**Films with (100) faces: minimum direct gap, ionisation energy and electron affinity**

Using VASP, the minimum direct gap, ionisation energy and electron affinity were calculated at the PBEsol level for 13 films with (100) faces, and the values are summarised in the following table.

| crystal | crystal structure | film | minimum direct gap (eV) | ionisation energy (eV) | electron affinity (eV) |
|---|---|---|---|---|---|
| SiGeO4(100) | Pmn2_1 | 5.6 Å | 2.8 | 8.070 | 5.31 |
| CaLi2GeO4(100) | I-42m | 7.7 Å | 3.4 | 7.061 | 3.63 |
| AlGa2P3(100) | C2 | 11.6 Å | 1.1 | 5.435 | 4.36 |
| AlIn2As3(100) | I-4m2 | 8.4 Å | 1.1 | 5.023 | 4.05 |
| MgZnO2(100) | Pmmn | 6.0 Å | 0.9 | 4.912 | 3.97 |
| BaZrS3(100) | Pnma | 3.5 Å | 0.7 | 4.791 | 4.13 |
| Ba6Sr5Pb4S15(100) | – | 11 Å, Pb at the surface | 1.1 | 4.789 | 3.72 |
| In3SbP2(100) | I-4m2 | 4.3 Å | 1.0 | 4.754 | 3.74 |
| GaIn4As5(100) | I-4 | 14.2 Å | 0.7 | 4.691 | 3.99 |
| BaH2(100) | Pnma | 16.6 Å | 3.0 | 4.585 | 2.09 |
| AgP2(100) | P2_1/c | 11.3 Å | 1.0 | 4.048 | 3.04 |
| YSc4N5(100) | C2/m | 18.6 Å | 0.3 | 3.853 | 3.61 |
| KC(100) | Immm | 4.7 Å | 2.9 | 3.624 | 0.78 |

Broadly speaking, the electron affinity follows the ionisation energy: where one is higher, the other is usually larger. CaLi2GeO4(100) and BaZrS3(100) depart from this pattern: with 7.061 eV against 4.791 eV, CaLi2GeO4(100) has the higher ionisation energy, yet its electron affinity of 3.63 eV is smaller than the 4.13 eV found for BaZrS3(100). Another departure from the tendency concerns Ba6Sr5Pb4S15(100) and GaIn4As5(100), with ionisation energy values of 4.789 eV and 4.691 eV and electron affinity values of 3.72 eV and 3.99 eV, respectively, so that the higher ionisation energy is here accompanied by the smaller electron affinity. SiGeO4(100) shows the largest electron affinity (5.31 eV) and KC(100) the smallest (0.78 eV).